Crystals of space group Ima2 and their calculated density of states near the Fermi level and formation energy

For 9 crystals of space group Ima2, the density of states near the Fermi level and formation energy were calculated with PBEsol, using Quantum ESPRESSO 7.5, and the results are collected in the table. The mean atomic mass in the table is not a calculated result but follows directly from the formula.

| crystal | DOS within 0.2 eV of the Fermi level (states/eV per atom) | mean atomic mass (u) | formation energy (eV/atom) |
|---|---|---|---|
| ZrWSi | 0.545 | 101 | -0.47 |
| SrTaP2Br | 0.233 | 82 | -0.88 |
| GePbB2C | 0.190 | 63 | 0.65 |
| SrTaP2I | 0.276 | 91 | -0.76 |
| HfMoSi | 0.558 | 101 | -0.59 |
| HfTaSi | 0.538 | 129 | -0.69 |
| ZnGeN2 | 0.096 | 42 | 0.13 |
| FeSiGe | 0.469 | 52 | -0.25 |
| SrTaP2Cl | 0.185 | 73 | -0.97 |

No crystal here exceeds HfMoSi in density of states near the Fermi level, which reaches 0.558 states/eV per atom, and none falls below ZnGeN2, which comes to 0.096 states/eV per atom. As a rule, where the mean atomic mass is higher, the density of states near the Fermi level is higher too. SrTaP2Br and FeSiGe go against this tendency: SrTaP2Br has the higher mean atomic mass (82 u against 52 u), yet its density of states near the Fermi level is lower, 0.233 states/eV per atom against 0.469 states/eV per atom. For SrTaP2Cl 0.185 states/eV per atom, SrTaP2Br 0.233 states/eV per atom, SrTaP2I 0.276 states/eV per atom, each step down the group brings an increase in density of states near the Fermi level. The 4 crystals that contain silicon have a mean density of states near the Fermi level of 0.528 states/eV per atom, the others one of 0.196 states/eV per atom.

Calculations of this kind do not show whether all of these crystals can be made, and some of them exist only on paper.